For this exercise we took 7 crystals of space group P3m1 and calculated their band gaps with HSE06, using VASP 6.6.1. The results are in the table. As a first step, done beforehand, the crystal structures had been relaxed with PBE. The mean atomic mass in the table was not a result of the calculations. It followed directly from the chemical formula.

| crystal | mean atomic mass (u) | band gap (eV) |
|---|---|---|
| Mg2PI | 51.6 | 2.7 |
| YScO3 | 36.4 | 5.3 |
| LaFeO3 | 48.6 | 2.5 |
| ZnCdHgSe3 | 102.5 | 0.8 |
| Au2BrCl | 127.3 | 1.1 |
| AlInP2 | 50.9 | 2.2 |
| YbMg2BiSb | 110.5 | 1.2 |

The largest band gap in the table belonged to YScO3, with 5.3 eV, and the smallest to ZnCdHgSe3, with 0.8 eV. Next we compared the band gap with the mean atomic mass. Crystals with a larger band gap mostly had a lower mean atomic mass, though not in every case. The trend did not hold for every pair. Mg2PI had the larger band gap (2.7 eV against 2.5 eV), yet its mean atomic mass (51.6 u) was higher than that of LaFeO3 (48.6 u).